Change in volume per atom, maximum gap near the Fermi level and distance to the site's neighbours of bromine-doped crystals

Below are 7 bromine-doped crystals. For each, the table gives change in volume per atom, maximum gap near the Fermi level and distance to the site's neighbours as calculated with r2SCAN in the unnamed plane-wave code.

```
crystal     crystal structure                      defect  change in volume (%)  max. gap near the Fermi level (eV)  mean distance to neighbours (Å)
Cu2HgSiTe4              I-42m  Br-doped, cell of 32 atoms                  1.96                               0.297                           3.0849
Pb3SeS2                   P-1  Br-doped, cell of 36 atoms                  1.39                               0.693                           3.2284
GaAs                 wurtzite  Br-doped, cell of 48 atoms                  1.97                               0.858                           2.7865
GeS2                    I-42d  Br-doped, cell of 48 atoms                  2.03                               1.737                           2.5041
TiO2                 P4_2/mnm  Br-doped, cell of 48 atoms                  4.28                               2.083                           2.4389
ZnS                       R3m  Br-doped, cell of 30 atoms                  3.31                               2.481                           2.6538
HfO2                   P2_1/c  Br-doped, cell of 24 atoms                  4.64                               3.267                           2.5539
```

Br-doped HfO2 has the largest maximum gap near the Fermi level in the table, 3.267 eV. Br-doped Cu2HgSiTe4 has the smallest maximum gap near the Fermi level, 0.297 eV. There is a tendency here. Crystals with a larger change in volume per atom usually have a larger maximum gap near the Fermi level. Br-doped Cu2HgSiTe4 goes against this: its change in volume per atom is larger than that of Br-doped Pb3SeS2 (1.96 % against 1.39 %), yet its maximum gap near the Fermi level is smaller (0.297 eV against 0.693 eV).